Crystals of space group R-3m, density of states near the Fermi level and Fermi velocity from calculation

Calculations with SCAN in GPAW give the density of states near the Fermi level and Fermi velocity of the 7 crystals of space group R-3m shown in the table. The calculations use structures relaxed earlier with PBEsol. The mean atomic mass follows directly from the composition and is not a result of the calculations.

| crystal | mean atomic mass (u) | DOS within 0.2 eV of the Fermi level (states/eV per atom) | mean Fermi velocity (×10⁵ m/s) |
|---|---|---|---|
| GaInTe2 | 110 | 0.4 | 9.656 |
| PbC | 110 | 0.3 | 7.861 |
| InNi | 87 | 0.5 | 6.229 |
| HgSnS2 | 96 | 0.3 | 5.741 |
| AuPd | 152 | 0.6 | 5.405 |
| FePd | 81 | 0.8 | 4.215 |
| Sc | 45 | 1.8 | 2.184 |

Fermi velocity and density of states near the Fermi level tend to move in opposite directions, a higher Fermi velocity mostly going with a lower density of states near the Fermi level. The tendency does not hold for GaInTe2 and HgSnS2: the Fermi velocity of GaInTe2 is higher (9.656 ×10⁵ m/s against 5.741 ×10⁵ m/s), while its density of states near the Fermi level is higher (0.4 states/eV per atom against 0.3 states/eV per atom).